# Table of bulk modulus, Poisson's ratio and elastic constant C44, crystals that contain vanadium

Calculations with PET-OMAD-S in UPET 0.3.1 were carried out for 12 crystals that contain vanadium. The table gives the resulting bulk modulus, Poisson's ratio and elastic constant C44.

| crystal | bulk modulus (GPa) | Poisson's ratio | C44 (GPa) |
|---|---|---|---|
| NbVN2 (P-6m2) | 305 | 0.22 | 199.94 |
| Ta3VN4 (P-6m2) | 315 | 0.23 | 188.16 |
| VC (rock salt) | 284 | 0.24 | 150.12 |
| Ta2VC3 (P-3m1) | 302 | 0.26 | 216.11 |
| NbV4Si3 (I4/mcm) | 185 | 0.27 | 78.02 |
| VGaFe2 (Heusler) | 230 | 0.28 | 131.95 |
| Ta3VW2C6 (P-6) | 277 | 0.29 | 146.02 |
| VMo3N4 (P-6m2) | 331 | 0.29 | 141.72 |
| ZrVWC2 (R3m) | 227 | 0.30 | 89.27 |
| V2Ga (I4/mmm) | 158 | 0.32 | 80.95 |
| TaNb2V2N5 (R3m) | 297 | 0.32 | 158.10 |
| VCr (CsCl type) | 210 | 0.42 | 16.30 |

The bulk modulus ranges from 158 GPa for V2Ga to 331 GPa for VMo3N4. Crystals with a higher elastic constant C44 tend to have a higher bulk modulus as well. Comparing Ta2VC3 with VMo3N4 gives a counterexample. The elastic constant C44 is higher for Ta2VC3 (216.11 GPa against 141.72 GPa), while the bulk modulus is lower (302 GPa against 331 GPa). Likewise, V2Ga does not follow the tendency when set beside VCr. Its elastic constant C44 is higher (80.95 GPa against 16.30 GPa for VCr), and yet its bulk modulus (158 GPa) is lower than that of VCr (210 GPa). Taking the 4 crystals that contain nitrogen as a group gives a mean bulk modulus of 312 GPa, compared with 234 GPa for the rest of the table.